### Formation energy, density and band gap across crystals of space group Cm

Take 14 crystals of space group Cm. Their formation energy, density and band gap, as listed below, were obtained from r2SCAN calculations in the unnamed code.

```
crystal       formation energy (eV/atom)  density (g/cm³)  band gap (eV)
Ta5NbN3                          -1.0377             14.4          0.000
HfMo2N3                          -0.8665             10.7          0.000
VW2SiGe5                         -0.0079             10.3          0.000
Ni3Pd2Ir3Si8                     -0.5975              9.1          0.000
Ta2O5                            -3.0326              8.2          3.604
ZrNbV4                            0.0215              6.8          0.000
Y2ScGaN4                         -1.4667              5.6          1.196
In4SbAs2P                        -0.3242              5.4          0.000
Zn2AlAgSO3                       -1.5676              5.2          0.990
Ga6As5P                          -0.4641              5.1          1.155
Si5Ge2Sn                          0.0707              3.8          0.559
Al3Ga2InAsP5                     -0.5708              3.6          1.785
Al3Ga2InP6                       -0.5896              3.4          1.794
Mg2TeS                           -1.3114              3.1          2.546
```

Ta5NbN3 has the highest density here, 14.4 g/cm³. Mg2TeS has the lowest, 3.1 g/cm³. The density and the band gap tend to go opposite ways. A higher density usually comes with a smaller band gap. There can be exceptions. Ta2O5 and Si5Ge2Sn break the pattern. The density of Ta2O5 is higher: 8.2 g/cm³ against 3.8 g/cm³. But its band gap is larger: 3.604 eV against 0.559 eV. Now split the table. 3 crystals contain nitrogen. Their mean density is 10.2 g/cm³. The others average 5.8 g/cm³.